Table of band gaps for crystals that contain gallium

The table lists the band gaps of 8 crystals that contain gallium, calculated with PBE+D3(BJ) in SIESTA. Structural relaxation was carried out beforehand with LDA. Values of the mean atomic mass were obtained from the formula, not from the calculations.

| crystal | structure | mean atomic mass (u) | band gap (eV) |
|---|---|---|---|
| GaIn2P3 | Imm2 | 65.4 | 1.210 |
| AlGaO3 | R3c | 28.9 | 4.187 |
| Al2GaN3 | P6_3mc | 27.6 | 3.503 |
| Al3GaSbAs3 | Cm | 62.1 | 1.011 |
| Ga4P3N | Amm2 | 48.2 | 0.000 |
| Ga2O3 | C2/m | 37.5 | 2.470 |
| AlGaIn2As2P2 | Pmm2 | 67.3 | 1.084 |
| GaAlAs2 | P-4m2 | 61.6 | 1.320 |

The band gap tends to decrease as the mean atomic mass increases: crystals whose mean atomic mass is higher mostly have a smaller band gap. An exception is GaIn2P3: its mean atomic mass is higher than that of Ga4P3N (65.4 u against 48.2 u), yet its band gap is larger (1.210 eV against 0.000 eV). For the 3 crystals that contain phosphorus, the mean band gap is 0.765 eV. For the remaining crystals it is 2.498 eV. Of the crystals in the table, AlGaO3 has the largest band gap (4.187 eV) and Ga4P3N the smallest band gap (0.000 eV).